Summary of computed defect formation energy and maximum shift of a host atom for point defects in crystals that contain tin

We calculated the defect formation energy and maximum shift of a host atom of 15 point defects in crystals that contain tin with PET-OMAD-S as implemented in UPET, and the values are collected in the table.

| crystal | crystal structure | defect | defect formation energy (eV) | max. shift of a host atom (Å) |
|---|---|---|---|---|
| AuSn | NiAs type | Au vacancy, cell of 31 atoms | 0.67 | 0.17 |
| Pd9Sn2Bi | P4/mmm | Sn vacancy, cell of 23 atoms | 3.35 | 0.12 |
| ZrSnSe2S2 | Cm | S-on-Sn antisite, cell of 24 atoms | 2.11 | 0.28 |
| Sn2PbTe2Se | P3m1 | Sn vacancy (next to 6 Te), cell of 23 atoms | 1.01 | 0.18 |
| Ti2ZnSn | Pmmm | Sn vacancy, cell of 31 atoms | 2.13 | 0.13 |
| IrSn | NiAs type | Sn-on-Ir antisite, cell of 36 atoms | 1.75 | 0.20 |
| TiSn3S8 | R-3m | Ti interstitial, cell of 25 atoms | -2.29 | 0.24 |
| Ti2SnC | P6_3/mmc | Sn vacancy, +1.6% biaxial strain in the (0001) plane, cell of 31 atoms | 2.04 | 0.03 |
| Li3Ag3Sn2 | Pmm2 | Sn interstitial, −1% biaxial strain in the (001) plane, cell of 33 atoms | 1.71 | 2.64 |
| Si2Ge5Sn | P3m1 | Si vacancy (next to 1 Ge and 3 Sn), cell of 31 atoms | 1.03 | 0.40 |
| Ge5Sn3 | P-43m | Sn vacancy, cell of 31 atoms | 2.13 | 0.63 |
| Si2Ge2SnC | P3m1 | H interstitial, −2% biaxial strain in the (0001) plane, cell of 55 atoms | 0.71 | 0.58 |
| Ge3Sn | P-4m2 | Ge vacancy (next to 2 Ge and 2 Sn), cell of 31 atoms | 1.48 | 0.58 |
| PtSn | NiAs type | Sn vacancy, cell of 31 atoms | 2.73 | 0.07 |
| Sn3SeS2 | P-3m1 | S-on-Se antisite, cell of 24 atoms | -0.01 | 0.05 |

Of the crystals in the table, the Sn interstitial in Li3Ag3Sn2 had the largest maximum shift of a host atom (2.64 Å) and the Sn vacancy in Ti2SnC the smallest maximum shift of a host atom (0.03 Å). No clear relation between the defect formation energy and the maximum shift of a host atom was found in this table. The defects carried no charge, and the pure elements served as the reference for exchanged atoms in their energies.